This memo covers 10 crystals of space group Pm that contain silicon. For each, mean nearest-neighbour distance and bulk modulus were calculated with PET-OMat-S, using UPET.

```json
[
  {"crystal": "Si3Pb5C4", "mean nearest-neighbour distance (Å)": 2.09, "bulk modulus (GPa)": 35.6},
  {"crystal": "TiNiSiGe", "mean nearest-neighbour distance (Å)": 2.42, "bulk modulus (GPa)": 126.2},
  {"crystal": "PdPtSiGe", "mean nearest-neighbour distance (Å)": 2.48, "bulk modulus (GPa)": 142.5},
  {"crystal": "ZrHf3Ti4Si8", "mean nearest-neighbour distance (Å)": 2.54, "bulk modulus (GPa)": 145.7},
  {"crystal": "Ti2V2Si3Ge", "mean nearest-neighbour distance (Å)": 2.48, "bulk modulus (GPa)": 149.0},
  {"crystal": "Co2Pd2SiGe", "mean nearest-neighbour distance (Å)": 2.36, "bulk modulus (GPa)": 164.0},
  {"crystal": "Ni5Ir3Si6Ge2", "mean nearest-neighbour distance (Å)": 2.35, "bulk modulus (GPa)": 167.8},
  {"crystal": "Ni4Pd3Si", "mean nearest-neighbour distance (Å)": 2.43, "bulk modulus (GPa)": 178.0},
  {"crystal": "Co2NiPtSi4", "mean nearest-neighbour distance (Å)": 2.31, "bulk modulus (GPa)": 179.1},
  {"crystal": "Co2PtIrSi4", "mean nearest-neighbour distance (Å)": 2.32, "bulk modulus (GPa)": 187.1}
]
```

Co2PtIrSi4 has the highest bulk modulus in the table, at 187.1 GPa. Si3Pb5C4 has the lowest, at 35.6 GPa. There is no clear trend between the bulk modulus and the mean nearest-neighbour distance here. For crystals that contain cobalt (3 of them), the average bulk modulus is 176.7 GPa. For the others it is 135.0 GPa.